For this comparison I took 12 crystals of space group R3m and calculated their band gaps with rSCAN, using VASP 6.6.1. I used crystal structures that had already been relaxed with r2SCAN. I include the mean atomic mass for reference. It depends only on the formula.

```
crystal     mean atomic mass (u)  band gap (eV)
SiC                         20.0           2.39
Ti2Si3C5                    24.0           1.24
Al2Ga2InN5                  37.8           1.37
Si3Ge                       39.2           0.73
Al5SbAs2P2                  46.8           0.58
CaSiGe                      46.9           0.00
HfTiV2Si4                   55.1           0.00
GaInP2                      61.6           1.05
HfTiNb2Si4                  65.6           0.00
CdRuP2                      68.9           0.00
GaInAsP                     72.6           0.42
HfTiTa2Si4                  87.6           0.00
```

The 3 crystals that contain hafnium have a mean band gap of 0.00 eV, the others one of 0.86 eV. The mean atomic mass and the band gap largely move against each other: the higher the one, the smaller the other, as a rule. The tendency does not hold for GaInAsP compared with CaSiGe. Although the mean atomic mass of GaInAsP is higher (72.6 u against 46.9 u), its band gap, 0.42 eV, is larger than the 0.00 eV of CaSiGe.

Whether each of these crystals can be made is not something these calculations reveal, and some of them are known only on paper.